Computed surface energy and mean nearest-neighbour distance of films with (10-10) faces

For this part of the report, 9 films with (10-10) faces were calculated with r2SCAN in the unnamed plane-wave code, and their surface energy and mean nearest-neighbour distance are given in the table.

\begin{tabular}{lrrrr}
\hline
crystal & crystal structure & film & surface energy (J/m²) & mean nearest-neighbour distance (Å) \\
\hline
SrNiO3(10-10) & P6\_3mc & 9.3 Å & 0.72 & 2.000 \\
MnInCu4(10-10) & P6\_3mc & 8.4 Å & 1.42 & 2.528 \\
HfCr2(10-10) & P6\_3/mmc & 4.3 Å & 2.80 & 2.402 \\
Ta2NbC3(10-10) & P-3m1 & 11.0 Å & 3.43 & 2.117 \\
Zr6ZnSb2(10-10) & P-62m & 6.6 Å & 1.70 & 2.822 \\
AlP(10-10) & wurtzite & 6.7 Å & 0.89 & 2.297 \\
InP(10-10) & wurtzite & 10.8 Å & 0.63 & 2.513 \\
Ta2C(10-10) & CdI2 type & 8.0 Å & 3.88 & 2.143 \\
In2S3(10-10) & R-3c & 5.7 Å & 0.37 & 2.426 \\
\hline
\end{tabular}

Sorting the crystals by surface energy did not bring them into any recognisable order of mean nearest-neighbour distance. The mean nearest-neighbour distance ranged from 2.000 Å for SrNiO3(10-10) to 2.822 Å for Zr6ZnSb2(10-10).